For 7 crystals of space group Amm2 that contain silicon, the formation energy, volume per atom and density below were calculated with PBEsol in Quantum ESPRESSO 7.5.

| crystal | formation energy (eV/atom) | volume per atom (Å³) | density (g/cm³) |
|---|---|---|---|
| MgSiAs2O8 | -1.706 | 11.267 | 4.06 |
| MgSiSb2O8 | -1.584 | 12.585 | 4.66 |
| Ni2PtRu3Si3 | -0.544 | 12.418 | 10.40 |
| Sc3Cu2AuSi3 | -0.769 | 15.637 | 6.41 |
| Ta2Ru3MoSi3 | -0.585 | 14.192 | 10.99 |
| MgSiP2O8 | -2.361 | 10.267 | 3.27 |
| NiPtSi | -0.629 | 12.822 | 12.17 |

Where the formation energy is higher, the density is mostly higher as well. One exception: Ni2PtRu3Si3 has a higher formation energy than NiPtSi (-0.544 eV/atom against -0.629 eV/atom), while its density is lower (10.40 g/cm³ against 12.17 g/cm³). Averaged over the 3 crystals that contain oxygen, the density is 4.00 g/cm³. The remaining crystals average 9.99 g/cm³. Series with one element replaced down its group: MgSiP2O8 3.27 g/cm³, MgSiAs2O8 4.06 g/cm³, MgSiSb2O8 4.66 g/cm³. Each step raises the density.

Some of these crystals exist only on paper, and calculations of this kind cannot show whether all of them can be made.